Band gap, electron affinity and ionisation energy computed for a set of films with (110) faces

This table gives computed band gap, electron affinity and ionisation energy for 7 films with (110) faces. The calculations used RPBE as implemented in GPAW. The crystal structures were relaxed beforehand with LDA.

```json
[
  {"crystal": "LuScAl2N4(110)", "crystal structure": "–", "film": "8 Å, Lu at the surface", "band gap (eV)": 0.479, "electron affinity (eV)": 1.676, "ionisation energy (eV)": 2.2},
  {"crystal": "ScAlN2(110)", "crystal structure": "–", "film": "8 Å, Sc at the surface", "band gap (eV)": 1.386, "electron affinity (eV)": 1.970, "ionisation energy (eV)": 3.4},
  {"crystal": "InSb(110)", "crystal structure": "zinc blende", "film": "11.4 Å", "band gap (eV)": 0.691, "electron affinity (eV)": 3.587, "ionisation energy (eV)": 4.3},
  {"crystal": "PbTe(110)", "crystal structure": "rock salt", "film": "4.5 Å", "band gap (eV)": 1.169, "electron affinity (eV)": 3.172, "ionisation energy (eV)": 4.3},
  {"crystal": "ScAl2GaN4(110)", "crystal structure": "–", "film": "8 Å, Ga at the surface", "band gap (eV)": 1.369, "electron affinity (eV)": 3.356, "ionisation energy (eV)": 4.7},
  {"crystal": "Ta2O5(110)", "crystal structure": "Cmmm", "film": "3.7 Å", "band gap (eV)": 2.780, "electron affinity (eV)": 3.750, "ionisation energy (eV)": 6.5},
  {"crystal": "TiO2(110)", "crystal structure": "P4_2/mnm", "film": "12.9 Å", "band gap (eV)": 2.199, "electron affinity (eV)": 5.032, "ionisation energy (eV)": 7.2}
]
```

The electron affinity spans from 1.676 eV for LuScAl2N4(110) to 5.032 eV for TiO2(110). In most cases, the crystals with a higher ionisation energy also have a larger electron affinity. An exception appears for ScAl2GaN4(110) and InSb(110). Their ionisation energies are 4.7 eV and 4.3 eV, so the ionisation energy of ScAl2GaN4(110) is higher. Their electron affinities are 3.356 eV and 3.587 eV, so the electron affinity of ScAl2GaN4(110) is smaller. The mean electron affinity is 2.334 eV over the 3 crystals that contain scandium. It is 3.885 eV over the remaining crystals.